Table of effective electron mass, minimum direct gap and effective hole mass for crystals that contain lithium

For 7 crystals that contain lithium, the effective electron mass, minimum direct gap and effective hole mass were computed with LDA using PySCF 2.15.1, and the results are collected in the following table. All structures were relaxed beforehand with PBEsol, and these geometries were kept for the present calculations.

```
crystal,electron mass (mₑ),minimum direct gap (eV),hole mass (mₑ)
Li3BiSe3 (R3c),0.6,2.292,0.700
Li2NbBiO6 (R-3),0.7,1.693,2.583
Li3BiTe3 (R3c),0.4,1.684,0.564
LiMgAs (half-Heusler),0.1,1.635,0.268
Li3N (P6/mmm),0.3,1.498,1.254
BaLiAs (P6_3/mmc),0.3,0.868,0.170
BaLiBi (P6_3/mmc),0.3,0.672,0.109
```

When the crystals are compared in pairs, the one with the larger effective hole mass usually also has the larger minimum direct gap. This does not hold for Li3N compared with Li3BiTe3. With a larger effective hole mass, 1.254 mₑ versus 0.564 mₑ, Li3N nonetheless has a smaller minimum direct gap, 1.498 eV versus 1.684 eV. The smallest minimum direct gap was calculated for BaLiBi, 0.672 eV, whereas Li3BiSe3 reaches the largest minimum direct gap in the set, 2.292 eV.